This section treats 16 crystals with the rock-salt structure that contain phosphorus. The table gives their lattice parameter a and density, each computed with PBE in VASP 6.6.1.

```json
[
  {"crystal": "WP", "a (Å)": 4.966, "density (g/cm³)": 11.65},
  {"crystal": "HfP", "a (Å)": 5.233, "density (g/cm³)": 9.71},
  {"crystal": "HoP", "a (Å)": 5.645, "density (g/cm³)": 7.23},
  {"crystal": "MoP", "a (Å)": 4.949, "density (g/cm³)": 6.96},
  {"crystal": "TbP", "a (Å)": 4.029, "density (g/cm³)": 6.82},
  {"crystal": "NbP", "a (Å)": 5.069, "density (g/cm³)": 6.32},
  {"crystal": "InP", "a (Å)": 5.537, "density (g/cm³)": 5.70},
  {"crystal": "SnP", "a (Å)": 5.590, "density (g/cm³)": 5.69},
  {"crystal": "PrP", "a (Å)": 5.858, "density (g/cm³)": 5.68},
  {"crystal": "LaP", "a (Å)": 6.049, "density (g/cm³)": 5.10},
  {"crystal": "GaP", "a (Å)": 5.159, "density (g/cm³)": 4.86},
  {"crystal": "CrP", "a (Å)": 4.893, "density (g/cm³)": 4.70},
  {"crystal": "YP", "a (Å)": 5.669, "density (g/cm³)": 4.37},
  {"crystal": "BP", "a (Å)": 4.317, "density (g/cm³)": 3.45},
  {"crystal": "ScP", "a (Å)": 5.315, "density (g/cm³)": 3.36},
  {"crystal": "AlP", "a (Å)": 5.071, "density (g/cm³)": 2.95}
]
```

In this table the lattice parameter a and the density show no clear relation. For WP the lattice parameter a is 4.966 Å, for MoP it is 4.949 Å, almost the same. The density, in contrast, differs clearly: 11.65 g/cm³ and 6.96 g/cm³. Among these crystals, WP has the highest density, 11.65 g/cm³, and AlP the lowest, 2.95 g/cm³.